# Band gaps of crystals that contain gallium

Values of band gaps for 9 crystals that contain gallium. They were calculated in VASP with LAK. Geometries were not relaxed here. They were taken from a relaxation with PBE. The mean atomic mass is not a calculated result. It follows from the formula.

```
crystal      structure  band gap (eV)  mean atomic mass (u)
AlGaO3            C2/m            3.9                 28.94
AlGa2N3         P6_3mc            3.2                 34.74
YGa3N4           P-6m2            0.5                 44.26
ScAlGaInS6          R3            2.3                 44.88
AlGaAsN           P3m1            0.0                 46.41
Al5Ga2As5P2        R3m            1.9                 50.78
AlGaSbN             Pc            0.0                 58.12
MgMn6Ga3As3      P-6m2            0.0                 60.61
Al2Ga2Pd7        P-6m2            0.0                 85.30
```

Band gap and mean atomic mass tend to move in opposite directions. Where the band gap is larger, the mean atomic mass is mostly lower. ScAlGaInS6 goes against this: its band gap is larger than that of YGa3N4 (2.3 eV against 0.5 eV), yet its mean atomic mass is higher (44.88 u against 44.26 u).